The table lists density of states near the Fermi level, band gap and volume per atom for 7 crystals of space group Imm2, calculated with PBE+D3(BJ) in CP2K 2026.2. The mean atomic mass follows directly from each formula and is not an output of the calculations.

<table>
<tr><th>crystal</th><th>DOS within 0.2 eV of the Fermi level (states/eV per atom)</th><th>band gap (eV)</th><th>mean atomic mass (u)</th><th>volume per atom (Å³)</th></tr>
<tr><td>SiGeC</td><td>0.04</td><td>0.00</td><td>37.6</td><td>14.290</td></tr>
<tr><td>In2BSb3</td><td>0.08</td><td>0.00</td><td>101.0</td><td>28.527</td></tr>
<tr><td>GeSn2Pb3</td><td>0.18</td><td>0.00</td><td>155.3</td><td>36.767</td></tr>
<tr><td>GaSb2As2P</td><td>0.26</td><td>0.00</td><td>82.3</td><td>26.898</td></tr>
<tr><td>AgS2N</td><td>0.43</td><td>0.00</td><td>46.5</td><td>17.534</td></tr>
<tr><td>AgSe2N</td><td>0.50</td><td>0.00</td><td>70.0</td><td>19.540</td></tr>
<tr><td>LaZnCu</td><td>0.74</td><td>0.00</td><td>89.3</td><td>20.530</td></tr>
</table>

The volume per atom is largest for GeSn2Pb3 (36.767 Å³) and smallest for SiGeC (14.290 Å³). A higher mean atomic mass generally goes with a larger volume per atom here, though not in every case. An exception: LaZnCu has a higher mean atomic mass than GaSb2As2P (89.3 u against 82.3 u), yet its volume per atom is smaller (20.530 Å³ against 26.898 Å³).